In this exercise we look at 20 films that contain chlorine. Their minimum direct gap, ionisation energy and surface energy were calculated with PBEsol, using GPAW, and are listed in the table.

| crystal | crystal structure | film | minimum direct gap (eV) | ionisation energy (eV) | surface energy (J/m²) |
|---|---|---|---|---|---|
| Cu2AsCl(11-20) | P3m1 | 5.0 Å | 0.29 | 4.90 | 0.22 |
| LiAgCl2(11-20) | R-3m | 7.4 Å | 2.58 | 5.86 | 0.31 |
| Li2BrCl(11-20) | P3m1 | 12.0 Å | 5.17 | 7.18 | 0.20 |
| BaCl2(010) | Pnma | 4.7 Å | 5.67 | 7.81 | 0.19 |
| CsSrCl3(110) | Cmcm | 4.1 Å | 4.25 | 6.44 | 0.28 |
| Mg2PCl(11-20) | P-6m2 | 11.2 Å | 1.60 | 4.95 | 0.33 |
| Ag2BrCl(11-20) | R-3m | 5.9 Å | 0.65 | 5.44 | 0.40 |
| Rb2K3Cl5(010) | C2/m | 5.3 Å | 4.30 | 5.57 | 0.19 |
| Mg2BrCl3(11-20) | P-6m2 | 10.8 Å | 3.01 | 6.62 | 0.07 |
| CsRbCl2(10-10) | P-3m1 | 8.0 Å | 4.65 | 6.27 | 0.16 |
| Cs5Br4Cl(100) | I4/m | 5.6 Å | 4.15 | 5.46 | 0.13 |
| K3Na2Cl5(100) | Immm | 6.2 Å | 4.01 | 5.70 | 0.31 |
| BaCSNCl(010) | P2_1/m | 11.4 Å | 3.95 | 5.59 | 0.30 |
| RbCl(001) | rock salt | 9.8 Å | 4.81 | 6.05 | 0.11 |
| PbClF(100) | P4/nmm | 10.2 Å | 3.49 | 6.36 | 0.34 |
| RbKCl2(11-20) | R-3m | 6.8 Å | 4.11 | 5.57 | 0.26 |
| BaSrCl4(101) | P4/mmm | 4.1 Å | 5.00 | 7.02 | 0.21 |
| KTlCl2(10-10) | P-3m1 | 7.5 Å | 3.69 | 6.11 | 0.14 |
| RbK2Cl3(010) | Immm | 9.5 Å | 4.93 | 6.16 | 0.12 |
| Cd2AsCl(11-20) | P3m1 | 6.6 Å | 0.97 | 5.32 | 0.20 |

On the whole, the minimum direct gap is larger where the ionisation energy is higher. The tendency does not hold for Mg2BrCl3(11-20) and Rb2K3Cl5(010): Mg2BrCl3(11-20) has the higher ionisation energy, 6.62 eV against 5.57 eV, but a smaller minimum direct gap, 3.01 eV against 4.30 eV. Another case to look at is LiAgCl2(11-20) compared with Cs5Br4Cl(100). Although LiAgCl2(11-20) has the higher ionisation energy of the two, at 5.86 eV against 5.46 eV, its minimum direct gap is smaller: 2.58 eV for LiAgCl2(11-20), 4.15 eV for Cs5Br4Cl(100). Ag2BrCl(11-20) and Cs5Br4Cl(100) have nearly the same ionisation energy (5.44 eV and 5.46 eV), but clearly different values of minimum direct gap: 0.65 eV and 4.15 eV.